Mean nearest-neighbour distance and minimum direct gap of single layers that contain nitrogen from calculation

For this numerical experiment the mean nearest-neighbour distance and minimum direct gap of 9 single layers that contain nitrogen were calculated with LDA, using VASP, and the results are collected in the following table.

| crystal | mean nearest-neighbour distance (Å) | minimum direct gap (eV) |
|---|---|---|
| Ga4N3Cl3 | 1.9418 | 2.432 |
| In4N3Cl3 | 2.2052 | 1.009 |
| ZrHfI2N2 | 2.4245 | 1.845 |
| TiBrN | 2.1737 | 0.460 |
| Al4N3Cl3 | 1.9059 | 3.264 |
| AlN | 1.7887 | 3.673 |
| GaN | 1.8231 | 2.658 |
| ZrHfN2Cl2 | 2.2981 | 2.217 |
| BN | 1.4379 | 4.603 |

The minimum direct gap spans a range from 0.460 eV for TiBrN up to 4.603 eV for BN. As a rule, though not without exceptions, the crystals with a larger mean nearest-neighbour distance are those with a smaller minimum direct gap. Not all crystals follow the trend, as ZrHfI2N2 and TiBrN show. The mean nearest-neighbour distance is larger for ZrHfI2N2 (2.4245 Å versus 2.1737 Å), but the minimum direct gap of ZrHfI2N2, 1.845 eV, is larger than that of TiBrN, 0.460 eV.